This entry collects 15 point defects in crystals that contain molybdenum. For each one, the change in volume per atom, distance to the site's neighbours and density of states near the Fermi level were calculated with PBE+D3(BJ), and the runs were done in VASP 6.6.1.

```
crystal     crystal structure                                                               defect  change in volume (%)  mean distance to neighbours (Å)  DOS within 0.4 eV of the Fermi level (states/eV per atom)
TaMoTe2Se2                 Cm                                           Bi-doped, cell of 24 atoms                   1.3                            2.895                                                       0.55
TiMoTeS3                 P3m1                                                             8.33% Sb                   2.2                            2.739                                                       0.66
ReMo3Se2S6                 Cm                                                             8.33% Cl                   1.5                            2.686                                                       0.18
ZrMoS4                   Pmmn                                           Lu-doped, cell of 24 atoms                   0.7                            2.602                                                       0.56
TaMo3Se2S6                 Pm                                                             8.33% As                   0.2                            2.589                                                       0.31
ReMoTeS3                 P3m1                                                             16.7% Cl                   1.1                            2.578                                                       0.47
TiMoSe4                 P-6m2                                                             6.25% As                  -0.7                            2.544                                                       0.45
MoTeSe                 Pmn2_1                                                               25% As                  -4.1                            2.543                                                       0.35
TaMoS4                  P-6m2                                                             6.25% Cl                  -0.9                            2.481                                                       0.44
TaMo3S8                  Pmm2                                            P-doped, cell of 24 atoms                  -0.4                            2.452                                                       0.30
NbMoSe3S                 P3m1                                            P-doped, cell of 24 atoms                   0.1                            2.435                                                       0.39
VMoSe2S2                P-6m2  W-doped, +2.4% biaxial strain in the (0001) plane, cell of 24 atoms                   0.1                            2.429                                                       0.24
Mo2Sn2SeS7               P3m1                                                             16.7% Re                   0.1                            2.421                                                       0.26
VMoS4                   P-6m2                                            P-doped, cell of 24 atoms                  -1.1                            2.416                                                       0.41
TaMoSeS3                 P3m1                                           Re-doped, cell of 24 atoms                  -1.1                            2.404                                                       0.45
```

Crystals with a larger distance to the site's neighbours tend to have a larger change in volume per atom as well, though the trend has exceptions. Compare MoTeSe with 25% As with Mo2Sn2SeS7 with 16.7% Re. The distance to the site's neighbours is 2.543 Å for MoTeSe with 25% As and 2.421 Å for Mo2Sn2SeS7 with 16.7% Re, so MoTeSe with 25% As has the larger distance to the site's neighbours. Even so, its change in volume per atom is smaller: -4.1 % against 0.1 %. A further case is TiMoSe4 with 6.25% As compared with P-doped NbMoSe3S: TiMoSe4 with 6.25% As has a larger distance to the site's neighbours, 2.544 Å against 2.435 Å, but a change in volume per atom that is smaller, -0.7 % against 0.1 %. The change in volume per atom spans a range from -4.1 % for MoTeSe with 25% As up to 2.2 % for TiMoTeS3 with 8.33% Sb, which mark the smallest and largest values in the set.